Density and lattice parameter a of crystals of space group P2_1/c that contain phosphorus

We calculate the density and lattice parameter a of 6 crystals of space group P2_1/c that contain phosphorus with PBEsol, running GPAW 26.7.0, and collect the results in this table.

| crystal | density (g/cm³) | a (Å) |
|---|---|---|
| CdP4 | 3.91 | 5.22 |
| Zn3P2O8 | 4.00 | 5.05 |
| CuP2 | 4.41 | 5.76 |
| Sn2P2O7 | 4.08 | 5.22 |
| BiPO4 | 6.81 | 6.48 |
| AgP2 | 5.13 | 6.15 |

The data show a tendency for the density to follow the lattice parameter a, so crystals with a larger lattice parameter a mostly show a higher density. The tendency does not hold for CdP4 and Zn3P2O8. Although CdP4 has a larger lattice parameter a (5.22 Å, against 5.05 Å for Zn3P2O8), its density of 3.91 g/cm³ is lower than the 4.00 g/cm³ of Zn3P2O8.